## Calculated distance to the site's neighbours, substitution energy and density of states near the Fermi level of copper-doped crystals

We calculate the distance to the site's neighbours, substitution energy and density of states near the Fermi level of 11 copper-doped crystals with PBEsol in VASP, and the following table reports the results.

```json
[
  {"crystal": "Li11Mg", "crystal structure": "P-6m2", "defect": "Cu-doped, cell of 48 atoms", "mean distance to neighbours (Å)": 2.91, "substitution energy (eV)": 0.44, "DOS within 0.4 eV of the Fermi level (states/eV per atom)": 0.4},
  {"crystal": "Al7Co", "crystal structure": "P2/m", "defect": "Cu-doped, cell of 32 atoms", "mean distance to neighbours (Å)": 2.78, "substitution energy (eV)": -0.19, "DOS within 0.4 eV of the Fermi level (states/eV per atom)": 0.5},
  {"crystal": "Pt2Si", "crystal structure": "I4/mmm", "defect": "Cu-doped, cell of 24 atoms", "mean distance to neighbours (Å)": 2.67, "substitution energy (eV)": 1.20, "DOS within 0.4 eV of the Fermi level (states/eV per atom)": 0.3},
  {"crystal": "AuSb2", "crystal structure": "Pa-3", "defect": "Cu-doped, cell of 24 atoms", "mean distance to neighbours (Å)": 2.65, "substitution energy (eV)": 0.39, "DOS within 0.4 eV of the Fermi level (states/eV per atom)": 0.4},
  {"crystal": "FeCo3Ni3Pt", "crystal structure": "P-4m2", "defect": "Cu-doped, cell of 32 atoms", "mean distance to neighbours (Å)": 2.55, "substitution energy (eV)": 0.13, "DOS within 0.4 eV of the Fermi level (states/eV per atom)": 1.1},
  {"crystal": "Al2PtRu", "crystal structure": "Heusler", "defect": "Cu-doped, cell of 32 atoms", "mean distance to neighbours (Å)": 2.55, "substitution energy (eV)": 1.96, "DOS within 0.4 eV of the Fermi level (states/eV per atom)": 0.3},
  {"crystal": "LuFe2", "crystal structure": "cubic Laves", "defect": "Cu-doped, cell of 24 atoms", "mean distance to neighbours (Å)": 2.54, "substitution energy (eV)": 0.30, "DOS within 0.4 eV of the Fermi level (states/eV per atom)": 1.0},
  {"crystal": "CoPdSi4", "crystal structure": "P4/mmm", "defect": "Cu-doped, cell of 24 atoms", "mean distance to neighbours (Å)": 2.43, "substitution energy (eV)": 1.31, "DOS within 0.4 eV of the Fermi level (states/eV per atom)": 0.2},
  {"crystal": "MgSnAs2", "crystal structure": "R3m", "defect": "Cu-doped, cell of 28 atoms", "mean distance to neighbours (Å)": 2.35, "substitution energy (eV)": 1.32, "DOS within 0.4 eV of the Fermi level (states/eV per atom)": 0.2},
  {"crystal": "RuReB4", "crystal structure": "P-6m2", "defect": "Cu-doped, cell of 24 atoms", "mean distance to neighbours (Å)": 2.21, "substitution energy (eV)": 2.31, "DOS within 0.4 eV of the Fermi level (states/eV per atom)": 0.2},
  {"crystal": "CrMo3N4", "crystal structure": "P-6m2", "defect": "Cu-doped, cell of 32 atoms", "mean distance to neighbours (Å)": 2.13, "substitution energy (eV)": 2.72, "DOS within 0.4 eV of the Fermi level (states/eV per atom)": 0.5}
]
```

For the distance to the site's neighbours, Cu-doped Li11Mg marks the upper end of the table at 2.91 Å, and Cu-doped CrMo3N4 marks the lower end at 2.13 Å. On the whole, the substitution energy falls as the distance to the site's neighbours rises, although the trend admits exceptions.

One exception concerns Cu-doped Li11Mg and Cu-doped FeCo3Ni3Pt: Cu-doped Li11Mg has the larger distance to the site's neighbours, 2.91 Å compared with 2.55 Å, but its substitution energy, 0.44 eV, is higher than the 0.13 eV of Cu-doped FeCo3Ni3Pt. A comparison of Cu-doped Pt2Si with Cu-doped LuFe2 gives one more exception. The distance to the site's neighbours is larger for Cu-doped Pt2Si (2.67 Å) than for Cu-doped LuFe2 (2.54 Å), but the substitution energy is higher for Cu-doped Pt2Si (1.20 eV) than for Cu-doped LuFe2 (0.30 eV). The distance to the site's neighbours hardly separates Cu-doped Al2PtRu from Cu-doped LuFe2 (2.55 Å against 2.54 Å), but the substitution energy does: 1.96 eV for Cu-doped Al2PtRu, 0.30 eV for Cu-doped LuFe2.

The defect energies refer to neutral defects, with atoms exchanged against the pure elements.